For each of 14 films that contain oxygen, the surface energy and mean nearest-neighbour distance were calculated with SevenNet-0+D3(BJ) using SevenNet and are given in the table below.

```json
[
  {"crystal": "ZnO(110)", "crystal structure": "zinc blende", "film": "4.8 Å", "surface energy (J/m²)": 1.18, "mean nearest-neighbour distance (Å)": 1.912},
  {"crystal": "CaHfO2F2(11-20)", "crystal structure": "R3m", "film": "7.4 Å", "surface energy (J/m²)": 0.94, "mean nearest-neighbour distance (Å)": 2.085},
  {"crystal": "SiCO4(110)", "crystal structure": "C222_1", "film": "9.0 Å", "surface energy (J/m²)": 0.05, "mean nearest-neighbour distance (Å)": 1.391},
  {"crystal": "LiNbO3(10-11)", "crystal structure": "R-3", "film": "4.3 Å", "surface energy (J/m²)": 0.98, "mean nearest-neighbour distance (Å)": 1.884},
  {"crystal": "Mg2As2O7(110)", "crystal structure": "C2/m", "film": "15.3 Å", "surface energy (J/m²)": 0.75, "mean nearest-neighbour distance (Å)": 1.767},
  {"crystal": "Ba2YNbO6(110)", "crystal structure": "Fm-3m", "film": "5.9 Å", "surface energy (J/m²)": 1.36, "mean nearest-neighbour distance (Å)": 2.135},
  {"crystal": "MgSnO3(11-20)", "crystal structure": "R-3", "film": "5.3 Å", "surface energy (J/m²)": 1.53, "mean nearest-neighbour distance (Å)": 2.014},
  {"crystal": "Sr3Ca2O5(010)", "crystal structure": "C2/m", "film": "7.0 Å", "surface energy (J/m²)": 1.35, "mean nearest-neighbour distance (Å)": 2.308},
  {"crystal": "HfGeO4(010)", "crystal structure": "Cmmm", "film": "10.0 Å", "surface energy (J/m²)": 1.51, "mean nearest-neighbour distance (Å)": 1.945},
  {"crystal": "ZrO2(001)", "crystal structure": "I4_1/amd", "film": "10.8 Å", "surface energy (J/m²)": 1.32, "mean nearest-neighbour distance (Å)": 2.092},
  {"crystal": "ZrTiO4(110)", "crystal structure": "C2/m", "film": "3.6 Å", "surface energy (J/m²)": 0.74, "mean nearest-neighbour distance (Å)": 1.902},
  {"crystal": "LiBiO3(11-20)", "crystal structure": "R-3c", "film": "10.8 Å", "surface energy (J/m²)": 1.22, "mean nearest-neighbour distance (Å)": 1.959},
  {"crystal": "GeSnO4(100)", "crystal structure": "P-42_1m", "film": "6.9 Å", "surface energy (J/m²)": 1.18, "mean nearest-neighbour distance (Å)": 1.905},
  {"crystal": "TiGeO4(010)", "crystal structure": "Cmmm", "film": "9.6 Å", "surface energy (J/m²)": 1.21, "mean nearest-neighbour distance (Å)": 1.894}
]
```

Crystals with a higher surface energy mostly have a larger mean nearest-neighbour distance as well. TiGeO4(010) departs from the tendency relative to CaHfO2F2(11-20): a higher surface energy (1.21 J/m² against 0.94 J/m²) with a smaller mean nearest-neighbour distance (1.894 Å against 2.085 Å). The mean nearest-neighbour distance ranges from 1.391 Å for SiCO4(110) to 2.308 Å for Sr3Ca2O5(010).